This table contains 13 crystals that contain thorium. Their density and volume per atom were computed with PBEsol in the unnamed plane-wave code.

| crystal | density (g/cm³) | volume per atom (Å³) |
|---|---|---|
| ThTl3 (Cu3Au type) | 13.1 | 26.7 |
| ThNiPb (P-62m) | 12.5 | 22.0 |
| Th8CdCu3 (P422) | 11.8 | 25.3 |
| Th2Co17 (R-3m) | 10.4 | 12.4 |
| Th2FeReB8 (Amm2) | 10.3 | 10.6 |
| ThLaW2B8 (Amm2) | 10.2 | 11.2 |
| ThLa (CsCl type) | 9.7 | 31.8 |
| ThGa2 (I4_1/amd) | 9.5 | 21.6 |
| ThGa (R-3m) | 9.5 | 26.3 |
| ThNi2B2C (I4/mmm) | 9.5 | 11.2 |
| Th2CeO6 (Immm) | 9.3 | 13.9 |
| ThFeSe3 (Cmcm) | 8.9 | 19.5 |
| Th2Zn17 (R-3m) | 8.8 | 15.6 |

- The volume per atom ranges from 10.6 Å³ for Th2FeReB8 to 31.8 Å³ for ThLa.
- The density and the volume per atom vary largely independently of each other in the table.
- The mean atomic mass, divided by the volume per atom, yields the density. When the mass is expressed in u and the volume in Å³, the result is multiplied by 1.6605 to obtain g/cm³.